Crystals of space group R32: formation energy, band gap and volume per atom

The table below lists the formation energy, band gap and volume per atom of 13 crystals of space group R32, calculated with vdW-DF-cx in SIESTA. Note the mean atomic mass column: it comes straight from the formula rather than from the calculations.

```
crystal    formation energy (eV/atom)  mean atomic mass (u)  band gap (eV)  volume per atom (Å³)
YScO3                          −3.792                 36.37          4.392                12.964
LuYO3                          −3.772                 62.37          4.236                13.996
LaYAl2O6                       −3.664                 37.78          4.438                10.614
YAlO3                          −3.339                 32.78          4.049                11.467
YInO3                          −2.726                 50.34          2.432                13.877
AlGaO3                         −2.589                 28.94          3.751                 9.339
AlInO3                         −2.365                 37.96          2.240                10.833
LaYAl2S6                       −1.839                 47.41          1.304                19.866
LaYAl2Se6                      −1.369                 75.56          0.731                23.280
Sc2H3Br3                       −1.350                 41.58          1.837                15.963
Au5Sn                          −0.049                183.93          0.000                18.066
In5Sn                           0.003                115.47          0.000                26.916
Si5Sn                           0.395                 43.19          0.000                18.073
```

The largest volume per atom here is that of In5Sn, 26.916 Å³, and the smallest is found for AlGaO3, 9.339 Å³. On the whole, the mean atomic mass is higher where the volume per atom is larger. Compare Si5Sn with LuYO3: Si5Sn has the larger volume per atom (18.073 Å³ against 13.996 Å³) but the lower mean atomic mass (43.19 u against 62.37 u). A further exception is YScO3 compared with AlInO3: YScO3 has the larger volume per atom (12.964 Å³ against 10.833 Å³), yet its mean atomic mass is lower (36.37 u against 37.96 u). Compare Au5Sn and Si5Sn. Their volumes per atom are close, 18.066 Å³ and 18.073 Å³, yet their mean atomic masses are not: 183.93 u for Au5Sn against 43.19 u for Si5Sn. The 7 crystals that contain oxygen have a mean volume per atom of 11.870 Å³, compared with 20.361 Å³ for the others.

Calculations of this kind do not tell us whether all of these crystals can actually be made, and some of them exist only on paper.